## Table: Drude plasma energy, density and phonon-limited resistivity at 300 K of crystals that contain copper

This entry records the Drude plasma energy, density and phonon-limited resistivity at 300 K of 21 crystals that contain copper. The values came from PBEsol calculations run in the unnamed plane-wave code.

| crystal | structure | Drude plasma energy (eV) | density (g/cm³) | resistivity from phonons at 300 K (μΩ cm) |
|---|---|---|---|---|
| InCu2 | P4/nmm | 9.286 | 8.8 | 4.8 |
| ZnCu | NiAs type | 9.072 | 8.7 | 3.7 |
| CuPt3 | Cmmm | 7.433 | 18.9 | 5.5 |
| InCuAuSn | P3m1 | 7.318 | 10.3 | 7.8 |
| Cu3Si | I4/mmm | 7.114 | 7.9 | 5.8 |
| Cu3Pd | I4/mmm | 7.041 | 10.1 | 2.1 |
| Cu2AgIr | P3m1 | 6.813 | 13.1 | 10.1 |
| CuRu5 | P-6m2 | 6.688 | 12.0 | 11.4 |
| InCu2 | cubic Laves | 6.406 | 9.3 | 7.1 |
| Al2CoCu | Heusler | 6.231 | 6.1 | 9.9 |
| CuRh | P-3m1 | 6.194 | 10.9 | 10.3 |
| TaAlNiCu | P4mm | 6.111 | 10.4 | 18.8 |
| CuSnSb | Pmn2_1 | 6.039 | 7.6 | 17.2 |
| GaNiCu | P3m1 | 5.893 | 8.8 | 9.1 |
| YCu5 | P6/mmm | 5.744 | 7.9 | 10.0 |
| SrCuAgGe2 | I-4m2 | 5.686 | 6.9 | 11.7 |
| NiCu | R-3m | 5.432 | 9.4 | 3.2 |
| Ta2CuW | P4/mmm | 5.025 | 16.2 | 27.9 |
| TiAlCuIr | F-43m | 3.795 | 10.0 | 71.6 |
| TiCuRuW | P4mm | 3.652 | 11.7 | 18.6 |
| TiCuAgRu | I-4m2 | 2.720 | 9.5 | 26.7 |

The highest Drude plasma energy in the table was found for InCu2 (P4/nmm), at 9.286 eV. The lowest Drude plasma energy was that of TiCuAgRu, at 2.720 eV. A higher Drude plasma energy tended to go with a lower phonon-limited resistivity at 300 K in this table.

Against this tendency, the phonon-limited resistivity at 300 K of Cu2AgIr (10.1 μΩ cm) was higher than that of NiCu (3.2 μΩ cm), even though Cu2AgIr had the higher Drude plasma energy (6.813 eV against 5.432 eV). The comparison of CuRu5 with GaNiCu likewise gave an exception. With 6.688 eV, CuRu5 had the higher Drude plasma energy (5.893 eV for GaNiCu), but its phonon-limited resistivity at 300 K (11.4 μΩ cm) was higher than that of GaNiCu (9.1 μΩ cm).